Let us work through a set of 11 crystals of two elements. Their minimum direct gaps were calculated with FLEUR MaX-R8.1 at the LDA level and are listed below. Keep in mind that the geometries come from an earlier relaxation with rVV10. The mean atomic mass needs no calculation of the electronic structure. The formula is enough to give it.

```
crystal  structure  minimum direct gap (eV)  mean atomic mass (u)
GeTe     rock salt                    0.549                   100
GeTe          Pnma                    0.680                   100
BP           P-6m2                    0.752                    21
WTe2           R3m                    0.984                   146
SnS2        P6_3mc                    1.124                    61
MoSe2          R3m                    1.367                    85
WSe2      P6_3/mmc                    1.373                   114
TiS2      P4_2/nmc                    1.550                    37
AlN           Fmm2                    2.028                    20
BN           P-6m2                    4.269                    12
BN       rock salt                    5.615                    12
```

- Comparing the columns, crystals with a higher mean atomic mass mostly have a smaller minimum direct gap.
- Compare WSe2 and BP. WSe2 has the higher mean atomic mass, 114 u against 21 u. But its minimum direct gap, 1.373 eV, is larger than the 0.752 eV of BP.
- WTe2 and GeTe (rock salt) also go against the tendency. The mean atomic mass of WTe2 is higher (146 u versus 100 u), and still the minimum direct gap of WTe2, at 0.984 eV, is larger than that of GeTe (rock salt), at 0.549 eV.
- Splitting the table helps here. The 3 crystals that contain nitrogen average 3.971 eV in minimum direct gap, while the rest average 1.047 eV.
- Reading down the minimum direct gap column, BN (rock salt) has the largest value at 5.615 eV, and GeTe (rock salt) has the smallest at 0.549 eV.